# The density of states near the Fermi level and formation energy of crystals of two elements from calculation

Each of the 15 crystals of two elements in the table has been treated with PBEsol in the unnamed plane-wave code, and the density of states near the Fermi level and formation energy given there are the results of these calculations.

```
crystal     structure  DOS within 0.2 eV of the Fermi level (states/eV per atom)  formation energy (eV/atom)
Sc2O         I4_1/amd                                                      0.759                     -2.0902
TiN         rock salt                                                      0.401                     -1.9280
ThAu             Cmcm                                                      1.039                     -0.6135
Al5Ni            C2/m                                                      0.387                     -0.1497
Th2Zn          I4/mcm                                                      1.115                     -0.1405
LiAg2       CdI2 type                                                      0.278                     -0.1091
VMo3            Fm-3m                                                      0.527                     -0.1030
TiCo          WC type                                                      1.367                     -0.0349
Ni3C           P6_322                                                      0.642                      0.0110
CrNi3            R-3m                                                      1.493                      0.0454
Au5Sn           F-43m                                                      0.572                      0.0783
Co9Mo           P-6m2                                                      0.937                      0.0910
Ir2Sb    antifluorite                                                      0.326                      0.2154
MgTi2        P6_3/mmc                                                      1.767                      0.2961
AgMo           P4/nmm                                                      0.756                      0.4137
```

The highest formation energy in the table, 0.4137 eV/atom, belongs to AgMo, whereas Sc2O has the lowest, -2.0902 eV/atom. The formation energy gives little indication of the density of states near the Fermi level here.